**Results for crystals with the cubic perovskite structure: effective electron mass and band gap**

This table collects 6 crystals with the cubic perovskite structure. Their effective electron mass and band gap were calculated with Elk at the LDA level. The geometries going into these calculations come from a prior relaxation with PBE.

| crystal | electron mass (mₑ) | band gap (eV) |
|---|---|---|
| HfPbO3 | 0.3 | 2.306 |
| CsMgF3 | 0.4 | 6.381 |
| RbMgF3 | 0.5 | 6.615 |
| KMgF3 | 0.5 | 6.634 |
| NaMgF3 | 0.5 | 5.638 |
| BaTiO3 | 0.6 | 1.676 |

If you sort by effective electron mass, BaTiO3 comes out on top with 0.6 mₑ, while HfPbO3 sits at the bottom with 0.3 mₑ. For these crystals, band gap and effective electron mass vary largely independently of each other.